**Crystals of space group P4/mbm, density of states near the Fermi level, volume per atom and density**

Computed with PBE (GPAW 26.7.0): density of states near the Fermi level, volume per atom and density for 10 crystals of space group P4/mbm.

```
crystal	DOS within 0.2 eV of the Fermi level (states/eV per atom)	volume per atom (Å³)	density (g/cm³)
Zr2FeB2	0.4	12.66	6.8
Ta3B2	0.3	12.71	14.8
Ta3Ga2	0.3	16.87	13.4
Zr2InNi2	0.7	17.35	7.9
Zn3Ge2	0.4	18.20	6.2
Zr3Ga2	1.1	20.06	6.8
Ga3Ge2	0.5	20.12	5.8
Sc2Ag2Sn	0.5	20.97	6.7
Ge2Sn3	0.5	24.62	6.8
CaY2Ge2	0.4	24.92	4.8
```

Where the volume per atom is larger, the density is mostly lower. One exception is Ge2Sn3. Its volume per atom is larger than that of Zn3Ge2 (24.62 Å³ vs 18.20 Å³), but its density is higher (6.8 g/cm³ vs 6.2 g/cm³). Ge2Sn3 takes up more volume per atom than Zn3Ge2 but is still denser. Its atoms are heavier on average, 100.28 u against 68.28 u, and with density being mean atomic mass over volume per atom, that settles it. Ta3Ga2 and Zr2FeB2 also break the trend: Ta3Ga2 has the larger volume per atom (16.87 Å³ against 12.66 Å³), yet its density is higher (13.4 g/cm³ against 6.8 g/cm³). The reason Ta3Ga2 comes out denser than Zr2FeB2, even with more volume per atom, is its mean atomic mass of 136.46 u against 51.98 u. Since density is mass per atom divided by volume per atom, the heavier atoms outweigh the larger volume. At 24.92 Å³, the volume per atom of CaY2Ge2 is the largest here. The volume per atom of Zr2FeB2, 12.66 Å³, is the smallest. The volume per atom of Zr2FeB2 and Ta3B2 is nearly the same, 12.66 Å³ vs 12.71 Å³, while the density is 6.8 g/cm³ vs 14.8 g/cm³. The 4 crystals that contain germanium have a mean volume per atom of 21.96 Å³, the others 16.77 Å³.